**Results for crystals of two elements: shear modulus, maximum zone-centre phonon frequency without LO shift, formation energy and volume per atom**

The table lists the shear modulus, maximum zone-centre phonon frequency without LO shift, formation energy and volume per atom of 13 crystals of two elements, which we calculate with PET-OMat-S in UPET.

| crystal | structure | shear modulus (GPa) | max. phonon at Γ, no LO shift (cm⁻¹) | formation energy (eV/atom) | volume per atom (Å³) |
|---|---|---|---|---|---|
| MnW | CsCl type | 44.9 | 143 | 0.0945 | 13.499 |
| Pt2Os | Immm | 120.2 | 168 | 0.1270 | 15.101 |
| Mn3Si | Cu3Au type | 68.3 | 359 | -0.3130 | 11.661 |
| Si3Ge | R3m | 57.0 | 485 | 0.0163 | 21.135 |
| Hf4Zn3 | P6/mmm | 46.8 | 221 | -0.1726 | 18.449 |
| Co2Cu3 | Immm | 60.8 | 263 | 0.1598 | 11.474 |
| Al2Co | antifluorite | 44.4 | 315 | -0.3012 | 15.100 |
| SrLi2 | cubic Laves | 2.3 | 247 | 0.0068 | 32.278 |
| CdSe | NiAs type | 8.7 | 157 | -0.4468 | 24.062 |
| Cr7W6 | R-3m | 71.4 | 358 | 0.0693 | 13.774 |
| Au3Pd2 | C2/m | 31.9 | 167 | -0.0997 | 16.823 |
| CdTe | zinc blende | 12.7 | 129 | -0.4625 | 36.382 |
| WB2 | P6/mmm | 113.4 | 813 | -0.0642 | 8.915 |

Pt2Os has the highest shear modulus in the table (120.2 GPa), and SrLi2 has the lowest shear modulus (2.3 GPa). The table shows a tendency for the volume per atom to decrease as the shear modulus increases. A comparison of Pt2Os and Co2Cu3 runs against this tendency. Pt2Os has the higher shear modulus of the two (120.2 GPa against 60.8 GPa), while its volume per atom (15.101 Å³) is larger than that of Co2Cu3 (11.474 Å³).